# Calculated values of density of states near the Fermi level, density, formation energy and volume per atom for crystals of space group Cm that contain carbon

Using the unnamed code, we computed the density of states near the Fermi level, density, formation energy and volume per atom of 8 crystals of space group Cm that contain carbon at the PBEsol level. The results are listed in the table.

| crystal | DOS within 0.2 eV of the Fermi level (states/eV per atom) | density (g/cm³) | formation energy (eV/atom) | volume per atom (Å³) |
|---|---|---|---|---|
| Si7C | 0.1 | 2.5 | 0.1436 | 17.18 |
| Si5C3 | 0.2 | 2.7 | 0.4655 | 13.39 |
| Si3GeC | 0.1 | 3.5 | 0.2419 | 16.14 |
| Si5Ge3C2 | 0.1 | 4.0 | 0.2150 | 16.01 |
| Si3GeC4 | 0.2 | 4.0 | 0.5639 | 10.72 |
| SnC7 | 0.2 | 4.1 | 0.7107 | 10.31 |
| HfTa2Nb2C5 | 0.3 | 11.7 | −0.7430 | 11.19 |
| Ta3CN2 | 0.4 | 14.9 | −1.0062 | 10.82 |

The density of states near the Fermi level and the density are positively correlated: where the density of states near the Fermi level is higher, the density is usually higher too. This trend is not without exceptions. Si5C3 has a higher density of states near the Fermi level than Si5Ge3C2 (0.2 states/eV per atom against 0.1 states/eV per atom), yet its density is lower (2.7 g/cm³ against 4.0 g/cm³). Averaged over the 5 crystals that contain silicon, the density is 3.3 g/cm³, against 10.2 g/cm³ for the others. Among the crystals considered, Ta3CN2 has the highest density (14.9 g/cm³), whereas Si7C has the lowest density (2.5 g/cm³).